**Calculated defect formation energy and maximum shift of a host atom of hydrogen interstitials in crystals that contain selenium**

All values in the table were calculated with rev-vdW-DF2 using VASP. They cover the defect formation energy and maximum shift of a host atom of 15 hydrogen interstitials in crystals that contain selenium.

| crystal | crystal structure | defect | defect formation energy (eV) | max. shift of a host atom (Å) |
|---|---|---|---|---|
| GaInSe2 | P-3m1 | H interstitial, cell of 33 atoms | 1.238 | 0.57 |
| Pt2Se3S | P3m1 | H interstitial, cell of 25 atoms | 0.655 | 0.47 |
| In4Se3S | P3m1 | H interstitial, cell of 33 atoms | 1.476 | 0.47 |
| NiTeSe | P3m1 | H interstitial, cell of 28 atoms | 0.828 | 0.37 |
| SnSeS | P6_3mc | H interstitial, cell of 25 atoms | 0.394 | 0.29 |
| SnSe2 | CdI2 type | H interstitial, cell of 28 atoms | 0.588 | 0.26 |
| Sn3Se5S | P31m | H interstitial, cell of 28 atoms | 0.333 | 0.22 |
| PtSnSe3S | P3m1 | H interstitial, cell of 25 atoms | 0.444 | 0.19 |
| WMoSe4 | P-6m2 | H interstitial, cell of 25 atoms | 1.111 | 0.08 |
| WMo3Te3Se5 | P3m1 | H interstitial, cell of 37 atoms | 0.794 | 0.08 |
| Mo4Te7Se | P3m1 | H interstitial, cell of 37 atoms | 0.638 | 0.07 |
| WMoTe2Se2 | P3m1 | H interstitial, cell of 25 atoms | 0.822 | 0.06 |
| MoSe2 | P6_3/mmc | H interstitial, cell of 25 atoms | 1.085 | 0.05 |
| Mo4Se7S | Pm | H interstitial, cell of 25 atoms | 1.084 | 0.05 |
| MoTeSe | P-6m2 | H interstitial, cell of 25 atoms | 1.039 | 0.03 |

In the table, the H interstitial in MoTeSe has the smallest maximum shift of a host atom, 0.03 Å, and the H interstitial in GaInSe2 the largest, 0.57 Å. No systematic dependence of the maximum shift of a host atom on the defect formation energy is apparent. Splitting the table into the 7 crystals that contain molybdenum and the rest gives mean maximum shifts of a host atom of 0.06 Å and 0.35 Å. With almost equal defect formation energies, 0.828 eV and 0.822 eV, the H interstitial in NiTeSe and the H interstitial in WMoTe2Se2 still differ clearly in maximum shift of a host atom: 0.37 Å against 0.06 Å.